Here you will find calculated values of the density and density of states near the Fermi level for 18 crystals that contain tin. The calculations were done with PBE in the unnamed code. The mean atomic mass needs no calculation. It is given by the formula of each crystal.

```
crystal,structure,density (g/cm³),mean atomic mass (u),DOS within 0.2 eV of the Fermi level (states/eV per atom)
MgCd2SnO4,P3m1,5.476,54.0,0.1
Ge3Sn,P2/m,5.193,84.1,0.1
Si2GeSnC2,P3m1,4.756,45.3,0.1
Cd2CuSnO4,P4mm,6.578,58.9,0.1
SiSn2Pb5,R3m,6.941,162.7,0.3
GeSnPb6,P-42m,7.382,179.3,0.3
TaSnS2,P6_3/mmc,7.089,90.9,0.3
Sn7C,P-43m,5.676,105.4,0.4
ZnSnPF,P4/mmm,4.963,58.5,0.4
Si3Sn2Pb3,Pm,6.151,117.9,0.4
CuAuSnBi,P3m1,10.620,147.1,0.4
MnRh2Sn,Heusler,10.119,94.9,0.5
SnC,WC type,7.310,65.4,0.5
MnFe5Ge2Sn2,Cm,7.978,71.7,0.5
Ni3Ag3Sn2,P-4m2,9.580,92.1,0.6
Cr3Fe3Sn2,P-6m2,8.162,70.1,0.7
Co2CuAuSn2,P-3m1,11.004,102.6,0.7
VNi2Sn,Heusler,8.611,71.8,1.3
```

Co2CuAuSn2 has the highest density in this set, 11.004 g/cm³, while Si2GeSnC2 has the lowest, 4.756 g/cm³. In most cases, a crystal whose density of states near the Fermi level is higher also has a density that is higher, although there are exceptions.

Compare ZnSnPF with Cd2CuSnO4. Although ZnSnPF has the higher density of states near the Fermi level (0.4 states/eV per atom, against 0.1 states/eV per atom for Cd2CuSnO4), its density of 4.963 g/cm³ is lower than the 6.578 g/cm³ of Cd2CuSnO4. The 3 crystals that contain copper have a mean density of 9.401 g/cm³, and the others one of 7.026 g/cm³.